I have now computed effective electron mass and effective hole mass for 9 crystals of three elements with PBEsol, running SIESTA, and the results are collected in the following table. All structures were relaxed beforehand with HSE06, and I kept them fixed for the calculations reported here. The column of mean atomic mass is derived from the formula of each crystal rather than calculated.

| crystal | electron mass (mₑ) | mean atomic mass (u) | hole mass (mₑ) |
|---|---|---|---|
| Ag2WO4 (spinel) | 0.682 | 66.2 | 2.231 |
| Li3VTe4 (P-43m) | 1.833 | 72.8 | 1.089 |
| Sr3Al2O6 (I4/mmm) | 0.531 | 37.5 | 1.062 |
| Ba3SnO4 (Amm2) | 1.069 | 74.3 | 0.685 |
| VAg3Te4 (P-43m) | 2.440 | 110.6 | 0.503 |
| Ba8S7O (P-3m1) | 0.490 | 83.7 | 0.453 |
| CsPbBr3 (cubic perovskite) | 0.204 | 116.0 | 0.155 |
| RbPbBr3 (cubic perovskite) | 0.200 | 106.5 | 0.149 |
| GaCuTe2 (I-42d) | 0.040 | 97.1 | 0.108 |

Of the crystals in the table, VAg3Te4 has the largest effective electron mass (2.440 mₑ) and GaCuTe2 the smallest effective electron mass (0.040 mₑ). On the whole, a larger effective electron mass is mostly found in the crystals whose effective hole mass is larger. I note an exception in Ag2WO4 compared with VAg3Te4: its effective hole mass is larger (2.231 mₑ versus 0.503 mₑ), while its effective electron mass is smaller (0.682 mₑ versus 2.440 mₑ). For the 3 entries that contain tellurium, I get a mean effective electron mass of 1.438 mₑ. The other crystals give a mean of 0.529 mₑ.